PBEsol calculations performed in SIESTA 5.4.2 provide the formation energy and band gap of the 8 crystals that contain oxygen collected here. Unlike the other columns, the mean atomic mass is determined by the formula alone and was not calculated.

```
crystal     structure  formation energy (eV/atom)  band gap (eV)  mean atomic mass (u)
LuAlO3           Imma                       -3.40           4.44                 49.99
NaYO2            R-3m                       -2.97           4.36                 35.97
ZrAl2PbO6         R32                       -2.68           2.07                 44.84
HfNbPb2O6      P4/mmm                       -2.48           0.00                 78.18
CaHfSnPbO6      F-43m                       -2.44           3.26                 64.05
Ti2RuBiO6          R3                       -2.06           0.00                 50.18
Si2GeSnO8        P3m1                       -1.79           2.03                 31.29
ZnCd5O6          P31m                       -1.23           0.00                 60.29
```

Band gap and formation energy are negatively correlated in this set: crystals whose band gap is larger mostly have a lower formation energy. This does not apply to every pair. Si2GeSnO8 has a larger band gap than HfNbPb2O6 (2.03 eV and 0.00 eV) and nevertheless a higher formation energy (-1.79 eV/atom and -2.48 eV/atom). For ZrAl2PbO6 and Si2GeSnO8, the band gap is almost the same (2.07 eV versus 2.03 eV), whereas the formation energy differs clearly (-2.68 eV/atom versus -1.79 eV/atom).